The table lists the band gaps of 7 crystals that contain tellurium, calculated with r2SCAN+D4 in VASP. The calculations start from structures already relaxed with PBE. The formula alone fixes the mean atomic mass, so it is not a calculated result.

```
crystal     structure  mean atomic mass (u)  band gap (eV)
Ag2Te          P2_1/c                   114            0.0
Zn6Te3Se2S       P31m                    80            0.9
CdTe           P3_221                   120            0.5
HgTe           P3_221                   164            0.8
Zn4HgTeSe4       Imm2                    91            0.8
MgTe         wurtzite                    76            3.1
Mg5Te2SeS2      I-4m2                    52            2.4
```

The mean atomic mass and the band gap largely move in opposite directions. Compare HgTe with Ag2Te: HgTe has the higher mean atomic mass (164 u versus 114 u) but the larger band gap (0.8 eV versus 0.0 eV). MgTe has the largest band gap in the table, 3.1 eV, and Ag2Te the smallest, 0.0 eV. Such calculations leave open whether all these crystals can be made, and several of them exist only as calculated structures.